The table below gives the density and volume per atom of 16 crystals with the cubic Laves structure, calculated with r2SCAN in the unnamed code. The column of mean atomic mass follows directly from each formula rather than from the calculations.

| crystal | mean atomic mass (u) | density (g/cm³) | volume per atom (Å³) |
|---|---|---|---|
| Sr2Y | 88.05 | 3.15 | 46.5 |
| Tl2Br | 162.89 | 8.25 | 32.8 |
| Y2Ge | 83.48 | 5.19 | 26.7 |
| InSe2 | 90.92 | 5.99 | 25.2 |
| InCd2 | 113.21 | 7.76 | 24.2 |
| Al2Tl | 86.11 | 6.60 | 21.7 |
| Si2Sn | 58.29 | 5.24 | 18.5 |
| Mo2Br | 90.60 | 8.21 | 18.3 |
| GaSi2 | 41.96 | 4.33 | 16.1 |
| ZnIr2 | 149.94 | 15.71 | 15.9 |
| Ti2Co | 51.56 | 5.67 | 15.1 |
| NbP2 | 51.62 | 5.94 | 14.4 |
| TaSi2 | 79.04 | 9.63 | 13.6 |
| TiSi2 | 34.68 | 4.27 | 13.5 |
| TiCo2 | 55.24 | 7.19 | 12.8 |
| Cu2Pt | 107.39 | 14.15 | 12.6 |

Of the crystals listed, ZnIr2 has the highest density (15.71 g/cm³) and Sr2Y the lowest density (3.15 g/cm³). There is a general tendency for a higher density to be accompanied by a higher mean atomic mass. One departure from the tendency involves NbP2 and Sr2Y. Although NbP2 has the higher density of the two, at 5.94 g/cm³ against 3.15 g/cm³, its mean atomic mass of 51.62 u is lower than the 88.05 u of Sr2Y. The lower density of Sr2Y compared with NbP2, despite its heavier atoms, comes from its larger volume per atom, 46.5 Å³ as opposed to 14.4 Å³. Density is mean atomic mass over volume per atom. TaSi2 and InSe2 likewise break the trend. The density of TaSi2 is higher, at 9.63 g/cm³ compared with 5.99 g/cm³, whereas its mean atomic mass is lower: 79.04 u against 90.92 u for InSe2. The atoms of InSe2 are heavier than those of TaSi2, yet InSe2 is less dense. The explanation is the volume per atom, 25.2 Å³ for InSe2 against 13.6 Å³ for TaSi2, since density is the mean atomic mass divided by that volume. A nearly identical density need not mean a similar mean atomic mass, as Tl2Br (8.25 g/cm³, 162.89 u) and Mo2Br (8.21 g/cm³, 90.60 u) show.